This table covers 8 crystals of space group P4/mmm. It gives their formation energy, shear modulus and elastic constant C11, calculated with r2SCAN. The program was the unnamed code. The mean atomic mass is not a calculated result. It follows from the formula. Whether each crystal can be made remains open. Some appear only on paper.

| crystal | mean atomic mass (u) | formation energy (eV/atom) | shear modulus (GPa) | C11 (GPa) |
|---|---|---|---|---|
| Li5ZrAs2N | 32 | -0.87 | 47.34 | 128.3 |
| CaMgTi2P4 | 36 | -0.86 | 56.74 | 201.6 |
| Mg2ZnCdO4 | 36 | -2.06 | 85.78 | 260.0 |
| MgTiCo6C2 | 45 | -0.06 | 108.26 | 437.5 |
| Ti2Al5W | 52 | -0.32 | 75.51 | 190.8 |
| Ba3Hf2SnO9 | 69 | -3.26 | 106.74 | 322.4 |
| HfTiGe2 | 93 | -0.59 | 47.15 | 179.8 |
| TaNbW2 | 160 | -0.06 | 71.26 | 339.8 |

- As a rule, the elastic constant C11 is higher where the shear modulus is higher. The rule is not strict.
- Not every pair fits. For Mg2ZnCdO4 the shear modulus is 85.78 GPa and the elastic constant C11 is 260.0 GPa. For TaNbW2 they are 71.26 GPa and 339.8 GPa. The elastic constant C11 of Mg2ZnCdO4 is lower, although its shear modulus is higher.
- The highest shear modulus belongs to MgTiCo6C2, at 108.26 GPa. The lowest shear modulus belongs to HfTiGe2, at 47.15 GPa.